# Calculated electron affinity, band gap and ionisation energy for films with (110) faces

The table below lists 8 films with (110) faces. For each crystal it gives the electron affinity, band gap and ionisation energy. All values were calculated with r2SCAN in GPAW. The structures used here were not relaxed with the same method. They were relaxed beforehand with PBEsol.

\begin{tabular}{lrrrrr}
\hline
crystal & crystal structure & film & electron affinity (eV) & band gap (eV) & ionisation energy (eV) \\
\hline
Cd2TeS(110) & – & 9 Å, S at the surface & 4.3 & 1.4 & 5.73 \\
GeSe2(110) & I-42d & 14.3 Å & 4.7 & 1.6 & 6.36 \\
GaAs(110) & zinc blende & 10.0 Å & 4.2 & 1.0 & 5.20 \\
Al7Sb2As5(110) & – & 14 Å, Sb at the surface & 4.4 & 0.5 & 4.94 \\
CsCl(110) & CsCl type & 11.5 Å & 0.5 & 5.3 & 5.71 \\
TlI(110) & – & 15 Å, Tl at the surface & 3.7 & 1.8 & 5.56 \\
LiAgCl2(110) & – & 7 Å, Ag at the surface & 3.7 & 2.5 & 6.18 \\
GaP(110) & – & 10 Å, P at the surface & 4.4 & 1.2 & 5.59 \\
\hline
\end{tabular}

The electron affinity is largest for GeSe2(110). Its value is 4.7 eV. The electron affinity is smallest for CsCl(110). Its value is 0.5 eV. There is a tendency in the table. Crystals with a larger band gap generally show a smaller electron affinity. It holds for most crystals, but not necessarily for all. The trend has exceptions, and GeSe2(110) and GaAs(110) are one example. GeSe2(110) has a larger band gap than GaAs(110) (1.6 eV versus 1.0 eV). Still, the electron affinity of GeSe2(110) is larger (4.7 eV versus 4.2 eV).